### Computed mean nearest-neighbour distance, density and band gap across crystals of space group R3

For 7 crystals of space group R3, mean nearest-neighbour distance, density and band gap were calculated with CP2K 2026.2 at the PBE+D3 level, and the results are collected below.

```
crystal,mean nearest-neighbour distance (Å),density (g/cm³),band gap (eV)
Lu3GaO6,2.10,8.98,3.72
Lu2GaInO6,2.09,8.27,2.51
LuGaIn2O6,2.08,7.55,1.88
Ga2InBiO6,2.05,7.48,1.80
Si3Pb3N8,1.85,7.31,0.25
Al2GaInO6,1.92,5.60,2.88
Si3Ge3N8,1.77,4.62,2.88
```

Among these crystals, Lu3GaO6 has the largest mean nearest-neighbour distance (2.10 Å) and Si3Ge3N8 the smallest (1.77 Å). As a rule, a higher density goes along with a larger mean nearest-neighbour distance in this table. Against this trend, Si3Pb3N8 has a higher density than Al2GaInO6 (7.31 g/cm³ and 5.60 g/cm³), but its mean nearest-neighbour distance of 1.85 Å is smaller than the 1.92 Å of Al2GaInO6.

With PBE+D3, calculated band gaps usually come out smaller than measured values.